### Formation energy and density, computed for crystals that contain iridium

Values of formation energy and density for 9 crystals that contain iridium are given below. They were computed with Quantum ESPRESSO 7.5 using PBE.

```
crystal      structure  formation energy (eV/atom)  density (g/cm³)
NbIrGe            Pnma                      -0.530            12.51
Co2NiIr           Pmm2                       0.011            12.76
PdIr             P-6m2                       0.082            16.60
Nb6AuIr          P-4m2                      -0.275            11.17
TiIr3Si3Ge          Pm                      -0.567            10.62
NiIrGe2         Pmn2_1                      -0.334            10.98
LiIr           WC type                      -0.236            12.26
PdIr             P-3m1                       0.084            16.62
CoNi5Ir2Si8         Pm                      -0.543             7.78
```

Formation energy ranges from -0.567 eV/atom for TiIr3Si3Ge to 0.084 eV/atom for PdIr (P-3m1). The data show a general tendency for density to increase as formation energy increases. One exception: formation energy is -0.275 eV/atom for Nb6AuIr and -0.530 eV/atom for NbIrGe, while density is 11.17 g/cm³ for Nb6AuIr and 12.51 g/cm³ for NbIrGe, so the density of Nb6AuIr is lower despite its higher formation energy.